Minimum direct gap and effective electron mass across crystals that contain sulfur

All values in the following table come from RPBE calculations in SIESTA and give the minimum direct gap and effective electron mass of 10 crystals that contain sulfur.

| crystal | structure | minimum direct gap (eV) | electron mass (mₑ) |
|---|---|---|---|
| TaPb2BiS6 | C2/m | 0.7 | 0.27 |
| MgCd3Se2S2 | P3m1 | 1.2 | 0.14 |
| BeCdSeS | P3m1 | 1.1 | 0.16 |
| AuBS2 | I-42d | 1.8 | 0.22 |
| ZnHgSeS | R3m | 0.4 | 0.05 |
| GaCuSeS | Cc | 0.4 | 0.08 |
| Mg2TeS | R3m | 1.6 | 0.24 |
| BaPbSO | R3m | 2.0 | 0.30 |
| ZrSn3S8 | R-3m | 0.7 | 0.19 |
| Mg5TeSe2S2 | R3m | 1.5 | 0.22 |

Sorting the table by minimum direct gap shows the effective electron mass mostly rising with it, so crystals with a larger minimum direct gap usually have a larger effective electron mass. MgCd3Se2S2 and TaPb2BiS6 break the pattern: MgCd3Se2S2 has the larger minimum direct gap of the two (1.2 eV versus 0.7 eV), and still its effective electron mass (0.14 mₑ) is smaller than that of TaPb2BiS6 (0.27 mₑ).